For 8 point defects in crystals that contain hafnium, the defect formation energy, outward shift of the neighbours and maximum shift of a host atom were calculated with MACE-MPA-0+D3(BJ) using MACE and are given below.

```json
[
  {"crystal": "Hf2CoAuSn2", "crystal structure": "R3m", "defect": "Hf vacancy (10-fold site), cell of 23 atoms", "defect formation energy (eV)": 3.108, "mean outward shift of neighbours (Å)": -0.06, "max. shift of a host atom (Å)": 0.233},
  {"crystal": "HfSe2", "crystal structure": "CdI2 type", "defect": "Se vacancy, +0.8% biaxial strain in the (0001) plane, cell of 26 atoms", "defect formation energy (eV)": 0.795, "mean outward shift of neighbours (Å)": 0.29, "max. shift of a host atom (Å)": 0.288},
  {"crystal": "Y2Hf2O7", "crystal structure": "C2/m", "defect": "Hf vacancy, cell of 32 atoms", "defect formation energy (eV)": 16.042, "mean outward shift of neighbours (Å)": 0.26, "max. shift of a host atom (Å)": 1.060},
  {"crystal": "Zr3Hf3N8", "crystal structure": "Imm2", "defect": "Hf vacancy (6-fold site), cell of 27 atoms", "defect formation energy (eV)": 10.080, "mean outward shift of neighbours (Å)": 0.18, "max. shift of a host atom (Å)": 0.242},
  {"crystal": "Hf3SnO8", "crystal structure": "P3m1", "defect": "Sn-on-Hf antisite (site 3 of 3), cell of 36 atoms", "defect formation energy (eV)": 6.284, "mean outward shift of neighbours (Å)": 0.00, "max. shift of a host atom (Å)": 0.094},
  {"crystal": "HfTi3O8", "crystal structure": "Cmmm", "defect": "Ti vacancy (site 2 of 2), cell of 23 atoms", "defect formation energy (eV)": 14.758, "mean outward shift of neighbours (Å)": 0.16, "max. shift of a host atom (Å)": 0.161},
  {"crystal": "ZrHfSeS3", "crystal structure": "P3m1", "defect": "S vacancy (site 2 of 3), cell of 23 atoms", "defect formation energy (eV)": 3.873, "mean outward shift of neighbours (Å)": 0.13, "max. shift of a host atom (Å)": 0.141},
  {"crystal": "HfSiC2", "crystal structure": "P3m1", "defect": "C vacancy (site 3 of 6), cell of 35 atoms", "defect formation energy (eV)": -0.532, "mean outward shift of neighbours (Å)": 0.16, "max. shift of a host atom (Å)": 0.516}
]
```

In this table, the outward shift of the neighbours and the defect formation energy show no clear relation. Only neutral defects are considered, and their energies assume exchange of atoms with the pure elements.